# Calculation results for films with (100) faces that contain fluorine, minimum direct gap and electron affinity

GPAW was used with PBEsol to calculate the minimum direct gap and electron affinity of 12 films with (100) faces that contain fluorine. The table gives the results.

| crystal | crystal structure | film | minimum direct gap (eV) | electron affinity (eV) |
|---|---|---|---|---|
| MgF2(100) | rutile | 11.6 Å | 6.62 | 3.02 |
| Cs3H3Cl2F4(100) | – | 9 Å, Cl at the surface | 4.89 | 2.03 |
| SrBrF(100) | P4/nmm | 6.3 Å | 3.87 | 1.63 |
| PbBrF(100) | P4/nmm | 4.1 Å | 3.48 | 3.44 |
| SnPbOF2(100) | Pmmn | 8.0 Å | 2.60 | 3.32 |
| Cd3Br4F2(100) | I4/mmm | 15.8 Å | 1.77 | 5.29 |
| Sr2Zn2AsPF2(100) | – | 8 Å, P at the surface | 1.16 | 2.49 |
| SrZnNF(100) | P4/nmm | 7.3 Å | 1.03 | 3.60 |
| BaCdAsF(100) | P4/nmm | 10.9 Å | 0.93 | 2.77 |
| BaZnAsF(100) | P4/nmm | 6.3 Å | 0.88 | 2.90 |
| SrAgSF(100) | P4/nmm | 6.1 Å | 0.66 | 3.05 |
| SrCdSbF(100) | P4/nmm | 4.4 Å | 0.41 | 3.25 |

The electron affinity and the minimum direct gap are not clearly related here. Averaged over the 3 crystals that contain cadmium, the electron affinity is 3.77 eV. Averaged over the others, it is 2.83 eV. MgF2(100) and SrAgSF(100) have nearly the same electron affinity, 3.02 eV and 3.05 eV. Their minimum direct gap differs clearly, 6.62 eV against 0.66 eV.